# Minimum direct gaps for crystals of three elements

For 6 crystals of three elements, the minimum direct gaps were calculated in ABINIT at the PBEsol level and are listed in the table. Structures come from an earlier relaxation with PBE. Only the mean atomic mass is not a calculated value. It is derived from the formula.

```
crystal                    mean atomic mass (u)  minimum direct gap (eV)
ScTaO4 (P2/c)                             48.32                      4.0
CsPbF3 (cubic perovskite)                 79.42                      2.8
LaYO3 (P3m1)                              55.16                      4.4
ScBiO3 (R3m)                              60.39                      3.3
LuBO3 (R-3c)                              46.76                      5.2
Ba2SnO4 (I4/mmm)                          65.34                      2.6
```

The mean atomic mass mostly runs against the minimum direct gap. A crystal whose minimum direct gap is larger usually has a lower mean atomic mass. CsPbF3 and Ba2SnO4 break the pattern. CsPbF3 has the larger minimum direct gap, 2.8 eV to 2.6 eV, but its mean atomic mass is higher, 79.42 u to 65.34 u. The largest minimum direct gap in the table belongs to LuBO3 (5.2 eV), the smallest to Ba2SnO4 (2.6 eV).